For 11 crystals that contain zirconium, effective electron mass and minimum direct gap were calculated with PW91, using SIESTA. Atomic positions and cells were first relaxed with PBEsol.

| crystal | electron mass (mₑ) | minimum direct gap (eV) |
|---|---|---|
| Mg2ZrTiO6 (P4/mmm) | 0.3 | 1.10 |
| Mg2ZrSiO6 (Pmm2) | 0.4 | 3.34 |
| Sr2ZrSnO6 (P4/m) | 0.4 | 3.74 |
| Sr2ZrHfO6 (P4mm) | 0.6 | 3.75 |
| BaZrAl2O6 (P4/mmm) | 0.6 | 2.13 |
| SrCaZr2O6 (Pmm2) | 0.6 | 3.61 |
| Sr2ZrHfO6 (I4/m) | 0.7 | 3.94 |
| BaSc2ZrO6 (P4/mmm) | 0.8 | 1.35 |
| SrZr2SnO6 (Pmm2) | 0.8 | 3.06 |
| ZrSO (P2_13) | 0.9 | 3.03 |
| BaZrB2O6 (R-3) | 1.3 | 4.29 |

No clear trend links the effective electron mass to the minimum direct gap in these crystals. The largest minimum direct gap belongs to BaZrB2O6 (4.29 eV), the smallest to Mg2ZrTiO6 (1.10 eV). 5 crystals here contain strontium. Their minimum direct gap averages 3.62 eV, against 2.54 eV for the others.